This entry records volume per atom and bulk modulus for 6 crystals that contain zirconium. None of the values are measured: each comes from an LDA calculation in GPAW.

```
crystal            volume per atom (Å³)  bulk modulus (GPa)
ZrHfGe2O8 (I-4)                   10.08              248.52
ZrRh (CsCl type)                  16.83              191.94
Ba2ZrTiO6 (Fm-3m)                 13.18              185.26
ZrC (zinc blende)                 15.59              160.57
ZrSiSe (P4/nmm)                   17.56              129.53
ZrSi (rock salt)                  18.64              126.96
```

- Volume per atom runs from 10.08 Å³ for ZrHfGe2O8 up to 18.64 Å³ for ZrSi.
- On the whole, crystals with a higher bulk modulus have a smaller volume per atom. The tendency is not without exceptions.
- Compare ZrRh and Ba2ZrTiO6. Although ZrRh has the higher bulk modulus (191.94 GPa, with 185.26 GPa for Ba2ZrTiO6), its volume per atom is larger, at 16.83 Å³ against 13.18 Å³.